The effective hole mass and volume per atom of crystals that contain germanium

The table below holds the effective hole mass and volume per atom of 11 crystals that contain germanium, obtained from rev-vdW-DF2 calculations performed in VASP.

```
crystal     structure  hole mass (mₑ)  volume per atom (Å³)
Ga2Ge2O5        P-3m1           1.085                 11.89
GeSnO2         Cmc2_1           1.008                 16.51
SiGeS4         I4_1/a           0.965                 21.50
Ge2SeS         P2_1/m           0.470                 22.19
Ge2SeS         Pmc2_1           0.442                 22.32
Ge4Se3S        Pmc2_1           0.370                 22.84
Ge7SnSe8           Cm           0.366                 24.01
Ge6Sn2Se7S         Cm           0.303                 24.04
GeSn3S4            Cm           0.288                 24.48
GeSn3Se4           Pm           0.242                 26.30
ScGe2BiTe5       P3m1           0.184                 29.72
```

The largest volume per atom belongs to ScGe2BiTe5 (29.72 Å³), the smallest to Ga2Ge2O5 (11.89 Å³). Each step up in volume per atom is a step down in effective hole mass, so the two orders are exact reverses.